**Crystals that contain sulfur: Young's modulus, maximum zone-centre phonon frequency without LO shift and longitudinal speed of sound**

Using GPAW with PBE, we obtained the Young's modulus, maximum zone-centre phonon frequency without LO shift and longitudinal speed of sound of 9 crystals that contain sulfur, listed in the table below.

| crystal | structure | Young's modulus (GPa) | max. phonon at Γ, no LO shift (cm⁻¹) | longitudinal speed of sound (km/s) |
|---|---|---|---|---|
| Pb4Se3S | Pm-3m | 68.1 | 86.7 | 3.28 |
| Pb6SeS5 | C2/m | 74.5 | 197.9 | 3.50 |
| ZnCd2SeS2 | P3m1 | 51.0 | 303.5 | 4.06 |
| Zn2CdSe2S | I-4m2 | 61.2 | 271.9 | 4.20 |
| Ga3SbS4 | I4/mmm | 60.1 | 188.9 | 4.39 |
| ZnS | zinc blende | 86.1 | 264.3 | 5.35 |
| MgS | wurtzite | 52.3 | 329.0 | 6.34 |
| MgS | zinc blende | 53.0 | 324.6 | 6.36 |
| ScS | rock salt | 139.7 | 304.2 | 6.95 |

- Crystals with a higher maximum zone-centre phonon frequency without LO shift mostly have a higher longitudinal speed of sound as well.
- ZnCd2SeS2 and Ga3SbS4 go against this tendency. ZnCd2SeS2 has the higher maximum zone-centre phonon frequency without LO shift (303.5 cm⁻¹ against 188.9 cm⁻¹), yet its longitudinal speed of sound, 4.06 km/s, is lower than that of Ga3SbS4, 4.39 km/s.
- MgS (wurtzite) and ScS do not follow the tendency either. MgS (wurtzite) reaches the higher maximum zone-centre phonon frequency without LO shift of the two (329.0 cm⁻¹ against 304.2 cm⁻¹), yet its longitudinal speed of sound (6.34 km/s) is lower than that of ScS (6.95 km/s).